Here we look at 15 point defects in crystals that contain chlorine. For each one, PBEsol calculations in GPAW gave the defect formation energy and maximum gap near the Fermi level shown in the table.

| crystal | crystal structure | defect | defect formation energy (eV) | max. gap near the Fermi level (eV) |
|---|---|---|---|---|
| Cs2InAgCl6 | Fm-3m | Cs vacancy, cell of 29 atoms | 4.81 | 0.8 |
| LiCl | Immm | Cl vacancy, +1.6% biaxial strain in the (110) plane, cell of 31 atoms | 4.63 | 4.0 |
| Li2BrCl | P3m1 | Cl vacancy, cell of 35 atoms | 4.62 | 3.3 |
| NaCl | rock salt | Cu interstitial, cell of 33 atoms | 4.12 | 2.8 |
| NaLiAg2Cl4 | Pmm2 | Ag-on-Li antisite, cell of 32 atoms | 2.81 | 1.5 |
| Na5BrCl4 | R-3m | H interstitial, cell of 31 atoms | 2.34 | 1.5 |
| Li4BrCl3 | C2/m | Br interstitial, +3% biaxial strain in the (001) plane, cell of 33 atoms | 2.30 | 4.0 |
| Cs2SnCl6 | Fm-3m | Cl vacancy, cell of 35 atoms | 2.27 | 1.8 |
| K4NaCl5 | I4/m | K interstitial, cell of 31 atoms | 1.92 | 5.0 |
| Rb2CdCl4 | I4/mmm | Cd interstitial, cell of 36 atoms | 1.39 | 1.6 |
| Na2CdCl4 | Pbam | Cl interstitial, cell of 29 atoms | 1.15 | 2.9 |
| Ca3AsCl3 | Pm-3m | Cl-on-As antisite, cell of 28 atoms | 0.84 | 2.0 |
| PbCl2 | Pnma | Pb vacancy, cell of 23 atoms | 0.53 | 2.2 |
| Bi2BrClO2 | – | Br-on-Cl antisite, sheet, cell of 24 atoms | 0.24 | 2.6 |
| CsTlICl | P4mm | Cs-on-Tl antisite, cell of 32 atoms | −1.77 | 2.6 |

The largest maximum gap near the Fermi level in the table belongs to the K interstitial in K4NaCl5 (5.0 eV), the smallest to the Cs vacancy in Cs2InAgCl6 (0.8 eV). Knowing the maximum gap near the Fermi level of a crystal here tells you little about its defect formation energy. Take the 3 crystals that contain caesium. Their mean maximum gap near the Fermi level is 1.7 eV, against 2.8 eV for the others. Each defect is neutral, and any atom added or removed comes from or goes to the pure element.